**Results for crystals of three elements: Debye temperature, maximum zone-centre phonon frequency without LO shift and Fermi velocity**

The 11 crystals of three elements in the following table were each treated with vdW-DF-cx in SIESTA, and the table shows the calculated Debye temperature, maximum zone-centre phonon frequency without LO shift and Fermi velocity.

<table>
<tr><th>crystal</th><th>structure</th><th>elastic Debye temperature (K)</th><th>max. phonon at Γ, no LO shift (cm⁻¹)</th><th>mean Fermi velocity (×10⁵ m/s)</th></tr>
<tr><td>LiMgAl</td><td>half-Heusler</td><td>240</td><td>397.85</td><td>9.005</td></tr>
<tr><td>LuTlCu2</td><td>Heusler</td><td>248</td><td>171.70</td><td>7.985</td></tr>
<tr><td>Zn2NiCu</td><td>Pmmm</td><td>311</td><td>261.03</td><td>6.844</td></tr>
<tr><td>Li2InNi</td><td>F-43m</td><td>320</td><td>434.93</td><td>6.617</td></tr>
<tr><td>GeSnPb2</td><td>P-4m2</td><td>146</td><td>177.39</td><td>6.405</td></tr>
<tr><td>HgPbTe2</td><td>R-3m</td><td>138</td><td>112.53</td><td>6.052</td></tr>
<tr><td>AgAuPd2</td><td>C2/m</td><td>260</td><td>207.74</td><td>5.523</td></tr>
<tr><td>LiLuCu2</td><td>Heusler</td><td>173</td><td>376.26</td><td>5.435</td></tr>
<tr><td>Ta2VMn</td><td>P2/m</td><td>338</td><td>270.00</td><td>3.876</td></tr>
<tr><td>HfWN2</td><td>P-6m2</td><td>497</td><td>580.16</td><td>2.763</td></tr>
<tr><td>HfMoN2</td><td>P-6m2</td><td>509</td><td>561.57</td><td>2.711</td></tr>
</table>

As the Debye temperature becomes higher, the maximum zone-centre phonon frequency without LO shift mostly becomes higher too, with some exceptions. The trend does not hold everywhere. Compare Zn2NiCu and LiMgAl, with a Debye temperature of 311 K and 240 K respectively. Although Zn2NiCu has the higher Debye temperature, its maximum zone-centre phonon frequency without LO shift of 261.03 cm⁻¹ is lower than the 397.85 cm⁻¹ found for LiMgAl. Another pair that breaks the pattern is AgAuPd2 and LiLuCu2. Although AgAuPd2 has the higher Debye temperature, at 260 K compared with 173 K, its maximum zone-centre phonon frequency without LO shift of 207.74 cm⁻¹ is lower than that of LiLuCu2, which is 376.26 cm⁻¹. HfMoN2 has the highest Debye temperature in the table, at 509 K, whereas the lowest Debye temperature belongs to HgPbTe2, at 138 K.